This brief covers 9 crystals that contain iron. Their density of states near the Fermi level, maximum atomic spin moment and degree of spin polarisation near the Fermi level, as listed in the table, were calculated with TPSS in VASP. The structures used here are those obtained from an earlier relaxation with LDA. The mean atomic mass is not a calculated result but follows directly from the chemical formula.

| crystal | structure | mean atomic mass (u) | DOS within 0.2 eV of the Fermi level (states/eV per atom) | max. spin moment of an atom (μB) | degree of spin polarisation (%) |
|---|---|---|---|---|---|
| TiFeIrRe | P4mm | 120.5 | 0.66 | 1.6 | 26.3 |
| CrFePd6 | I4mm | 93.3 | 0.89 | 3.2 | 15.6 |
| TiFeNiRe | P4mm | 87.2 | 1.11 | 1.6 | 1.0 |
| FeHSe2 | Pnnm | 53.7 | 0.29 | 0.7 | 0.1 |
| SrFe2PbO6 | P4/mmm | 50.3 | 0.24 | 2.8 | 22.7 |
| SrHfFe2O6 | P4/mmm | 47.4 | 0.48 | 0.9 | 82.5 |
| SrZrFe2O6 | P4/mmm | 38.7 | 0.50 | 1.0 | 80.0 |
| FeHS2 | Pnnm | 30.2 | 0.28 | 0.7 | 21.7 |
| FeHO2 | Pmn2_1 | 22.2 | 0.26 | 0.9 | 99.9 |

Among the crystals listed, TiFeNiRe has the highest density of states near the Fermi level (1.11 states/eV per atom) and SrFe2PbO6 the lowest (0.24 states/eV per atom). In general, the mean atomic mass is higher where the density of states near the Fermi level is higher, although the trend is not strict. The tendency does not hold for TiFeNiRe compared with TiFeIrRe. Although the density of states near the Fermi level of TiFeNiRe is higher, 1.11 states/eV per atom as opposed to 0.66 states/eV per atom, its mean atomic mass of 87.2 u is lower than the 120.5 u of TiFeIrRe. A mean density of states near the Fermi level of 0.28 states/eV per atom is found for the 3 entries that contain hydrogen, as against 0.65 states/eV per atom for the others. Calculations of this kind do not establish whether all of these crystals can be made, and some of them exist only on paper.